Calculated mean nearest-neighbour distance and net spin moment per atom for films with (11-20) faces that contain palladium

Below you'll find mean nearest-neighbour distance and net spin moment per atom of 7 films with (11-20) faces that contain palladium, as calculated with PBE in VASP.

| crystal | crystal structure | film | mean nearest-neighbour distance (Å) | net moment per atom (μB) |
|---|---|---|---|---|
| CoNiPd(11-20) | P3m1 | 3.9 Å | 2.40 | 1.037 |
| Co2Pd(11-20) | CdI2 type | 3.9 Å | 2.40 | 1.379 |
| Ni2Pd(11-20) | – | 8 Å, Pd at the surface | 2.46 | 0.590 |
| NiPd(11-20) | R-3m | 5.4 Å | 2.49 | 0.571 |
| CoPd(11-20) | R-3m | 6.7 Å | 2.50 | 1.108 |
| FePd(11-20) | R-3m | 9.5 Å | 2.57 | 1.630 |
| Ni2Au5Pd3(11-20) | – | 7 Å, Ni at the surface | 2.65 | 0.217 |

Net spin moment per atom and mean nearest-neighbour distance show no clear relation here.